Maximum atomic spin moment and degree of spin polarisation near the Fermi level of crystals that contain ruthenium

The table lists the maximum atomic spin moment and degree of spin polarisation near the Fermi level of 16 crystals that contain ruthenium, calculated with LDA in Quantum ESPRESSO 7.5. The calculations used structures that had previously been relaxed with PBEsol.

```
crystal,structure,max. spin moment of an atom (μB),degree of spin polarisation (%)
La2AlRuO6,Fm-3m,0.2,11.77
Ba2TaRuO6,P4/mmm,0.3,8.58
Ta4Co4NiRu,P4/mmm,0.4,0.49
CoRhRu2,Pmm2,0.9,5.36
Sr2RuSnO6,Fm-3m,1.0,73.62
Sr2HfRuO6,C2/m,1.0,63.54
AlCoCuRu,P4mm,1.0,35.53
Sr2ZrRuO6,I4/m,1.0,65.93
Co2NiRu,P4/mmm,1.2,3.72
CoCuRu2,Pmm2,1.3,23.13
Co2Ru,C2/m,1.4,3.34
Co4NiRu3,Amm2,1.4,4.79
CoNi2Ru,P3m1,1.4,33.81
Co6RhRu,Pmm2,1.7,9.43
MnNi2Pt3Ru2,Cmmm,2.4,0.24
MnRu,CsCl type,2.8,64.93
```

For these crystals, knowing the maximum atomic spin moment says little about the degree of spin polarisation near the Fermi level. Averaged over the 3 crystals that contain strontium, the degree of spin polarisation near the Fermi level is 67.70 %, against 15.78 % for the rest.